Below are 11 films that contain scandium. The columns give their mean nearest-neighbour distance and surface energy. These values come from PET-OMat-S calculations in UPET 0.3.1.

```
crystal         crystal structure    film  mean nearest-neighbour distance (Å)  surface energy (J/m²)
Sc3AlN4(010)                 C2/m   7.7 Å                               2.0415                   2.53
ScVB2(010)                 P2_1/m   7.6 Å                               2.0052                   2.49
Sc2AlN3(010)                 C2/c  13.9 Å                               2.0809                   2.41
Y2Sc3AlN6(010)               C2/m   4.9 Å                               2.1429                   2.36
ScVC2(11-20)                 R-3m   9.2 Å                               2.0185                   2.20
ScInN2(010)                  C2/m   8.1 Å                               2.1845                   1.99
ScAlN2(010)                    Cm  15.4 Å                               1.9245                   1.56
GdScSi2(010)                 Amm2  12.5 Å                               2.6499                   1.36
Sc2Al(11-20)             P6_3/mmc   9.8 Å                               2.8985                   1.20
Sc3InN4(110)               P4/mmm   9.0 Å                               2.2092                   0.98
ScSe(001)               rock salt  16.2 Å                               2.7069                   0.24
```

The mean nearest-neighbour distance mostly falls as the surface energy grows. A few crystals may break this pattern. An exception: Sc2AlN3(010) has a surface energy of 2.41 J/m², above the 1.56 J/m² of ScAlN2(010). Its mean nearest-neighbour distance, 2.0809 Å, is larger than the 1.9245 Å of ScAlN2(010). Of all crystals here, Sc2Al(11-20) has the largest mean nearest-neighbour distance. Its value is 2.8985 Å. The smallest mean nearest-neighbour distance is that of ScAlN2(010), at 1.9245 Å.